Calculated values of maximum atomic spin moment and density of states near the Fermi level are given for 13 point defects in crystals that contain copper. All calculations were carried out in VASP at the PBEsol level.

| crystal | crystal structure | defect | max. spin moment of an atom (μB) | DOS within 0.4 eV of the Fermi level (states/eV per atom) |
|---|---|---|---|---|
| NiCu | WC type | 12.5% Co | 1.667 | 1.113 |
| CoNiCu | P3m1 | 11.1% Li | 1.592 | 1.060 |
| Co2Cu | P-3m1 | 12.5% Fe | 2.242 | 0.890 |
| Co4Cu3 | P3m1 | 4.17% Ni | 1.581 | 0.803 |
| MgCu2 | R-3m | 25% Fe, −1.5% biaxial strain in the (111) plane | 2.219 | 0.798 |
| Co2Cu4Pt | R3m | 6.25% Ag, −3.6% biaxial strain in the (0001) plane | 1.631 | 0.783 |
| Cu | fcc | 12.5% V | 2.068 | 0.659 |
| NiCuO4 | Imma | Co-doped, cell of 24 atoms | 0.032 | 0.591 |
| FeCuSe2 | P-42m | Fe vacancy, cell of 31 atoms | 2.836 | 0.501 |
| Cu3Pt | Cu3Au type | Mn-doped, cell of 32 atoms | 3.630 | 0.378 |
| CuAu3 | P4/mmm | Fe-doped, cell of 32 atoms | 2.978 | 0.368 |
| MnCuO2 | C2/m | Cd-doped, cell of 36 atoms | 3.670 | 0.296 |
| SrCu2Sb2 | Cmme | Mn-doped, cell of 30 atoms | 3.436 | 0.265 |

Of the crystals listed, NiCu with 12.5% Co has the highest density of states near the Fermi level, 1.113 states/eV per atom, and Mn-doped SrCu2Sb2 has the lowest density of states near the Fermi level, 0.265 states/eV per atom. An inverse relation between density of states near the Fermi level and maximum atomic spin moment is observed: a higher density of states near the Fermi level mostly goes with a smaller maximum atomic spin moment. This does not hold for Co2Cu with 12.5% Fe compared with Co-doped NiCuO4. With a higher density of states near the Fermi level, 0.890 states/eV per atom versus 0.591 states/eV per atom, Co2Cu with 12.5% Fe nonetheless has a larger maximum atomic spin moment, 2.242 μB versus 0.032 μB.